**Density of states near the Fermi level, density and mean nearest-neighbour distance calculated for crystals of space group P4/mmm that contain nickel**

For 8 crystals of space group P4/mmm that contain nickel, the density of states near the Fermi level, density and mean nearest-neighbour distance were calculated with PBEsol using GPAW and are given below.

```
crystal,DOS within 0.2 eV of the Fermi level (states/eV per atom),density (g/cm³),mean nearest-neighbour distance (Å)
NiRuSi2,0.339,7.636,2.459
Ni3PtSi4,0.312,8.464,2.465
Al4Co2NiPt,0.430,8.152,2.490
Zn3Ni2Cu,0.353,8.854,2.495
Al4NiCu3,0.230,5.872,2.527
GaCd2Ni3,0.502,9.604,2.559
NiMo,1.062,10.086,2.606
NiW,0.915,15.530,2.630
```

Crystals with a higher density of states near the Fermi level mostly have a higher density as well. The tendency fails for NiRuSi2 and Ni3PtSi4. Although NiRuSi2 has the higher density of states near the Fermi level, 0.339 states/eV per atom against 0.312 states/eV per atom, its density of 7.636 g/cm³ is lower than the 8.464 g/cm³ of Ni3PtSi4. NiMo shows the highest density of states near the Fermi level in the table, 1.062 states/eV per atom, while Al4NiCu3 shows the lowest, 0.230 states/eV per atom.